Each row is one of 8 point defects in crystals that contain arsenic. The columns give the distance to the site's neighbours and change in volume per atom. These are calculated values, obtained with MACE-MPA-0 in MACE.

```
crystal      crystal structure                                                             defect  mean distance to neighbours (Å)  change in volume (%)
AlInAs2                  P-4m2  Pb-doped, +3% biaxial strain in the (001) plane, cell of 32 atoms                             2.79                   1.9
K5Sr2As3                I4/mmm                                         Te-doped, cell of 30 atoms                             3.78                   1.5
Ga4B2Sb3As3               P3m1                                                           8.33% Sn                             2.74                   1.3
In6As5P                   P3m1                                         Sb-doped, cell of 48 atoms                             2.80                   0.8
TaAs2                     C2/m                                                           8.33% Ge                             2.70                  -0.1
ScAlAs2                   R-3m                                                            7.14% S                             2.70                  -0.5
BaRu2As2                I4/mmm                                          P-doped, cell of 25 atoms                             2.32                  -0.6
LiZnFe2As2                P4mm                                         Ni-doped, cell of 24 atoms                             2.67                  -1.5
```

The table shows a trend. Where the change in volume per atom is larger, the distance to the site's neighbours is mostly larger. One exception is Pb-doped AlInAs2. It has a larger change in volume per atom than Te-doped K5Sr2As3 (1.9 % against 1.5 %), but its distance to the site's neighbours is smaller (2.79 Å against 3.78 Å). Te-doped K5Sr2As3 has the largest distance to the site's neighbours in the table, 3.78 Å. P-doped BaRu2As2 has the smallest distance to the site's neighbours, 2.32 Å.